## Crystals that contain nitrogen: shear modulus and Poisson's ratio

The shear modulus and Poisson's ratio of 10 crystals that contain nitrogen were calculated with MACE-MPA-0 in MACE 0.3.16 and are tabulated below. The mean atomic mass follows directly from the composition and is not a result of the calculations.

```
crystal	structure	mean atomic mass (u)	shear modulus (GPa)	Poisson's ratio
ScIn5N6	Pmm2	59	44.6	0.32
AlGaIn6N8	P3m1	56	60.8	0.30
AlIn2N3	I-4m2	50	61.0	0.31
NbCrMo2N4	P2/m	49	156.3	0.30
YSc2In2N5	R-3m	48	93.8	0.25
CrMo2N3	R32	48	163.1	0.30
TiMo2N3	P-6m2	47	174.7	0.29
ZrHfTi4N6	C2	45	131.7	0.28
TiMoCN	R3m	42	102.2	0.32
Ti2CrCN2	P3m1	31	158.5	0.25
```

Mean atomic mass and shear modulus tend to move in opposite directions, a higher mean atomic mass mostly going with a lower shear modulus. CrMo2N3 departs from this: its mean atomic mass is higher than that of TiMoCN (48 u against 42 u), yet its shear modulus is higher (163.1 GPa against 102.2 GPa). The highest shear modulus, 174.7 GPa, belongs to TiMo2N3, the lowest, 44.6 GPa, to ScIn5N6.